# Calculated transverse speed of sound, band gap and shear modulus of crystals of space group C2/m

Calculations with PBEsol, run in the unnamed code, supply the transverse speed of sound, band gap and shear modulus of the 10 crystals of space group C2/m in the table.

```
crystal       transverse speed of sound (km/s)  band gap (eV)  shear modulus (GPa)
NbWSi4                                     4.6           0.00                167.3
AlGa2Cu3S6                                 2.3           0.65                 21.6
TaW6                                       2.8           0.00                146.8
CaAu2Sn2                                   1.4           0.00                 19.1
Sr4MnCuO6                                  3.0           0.00                 48.6
Al2GaInCu4O8                               3.3           1.23                 62.8
Ta2I                                       2.1           0.00                 58.3
BaW2O6                                     2.4           1.21                 42.2
YSc4N5                                     5.6           0.00                151.9
W2MoSi6                                    4.7           0.00                196.4
```

The table shows a tendency for the transverse speed of sound to increase along with the shear modulus. Ta2I and BaW2O6 run against this trend: Ta2I has the higher shear modulus (58.3 GPa against 42.2 GPa), yet its transverse speed of sound is lower, 2.1 km/s against 2.4 km/s. The shear modulus ranges from 19.1 GPa for CaAu2Sn2 to 196.4 GPa for W2MoSi6.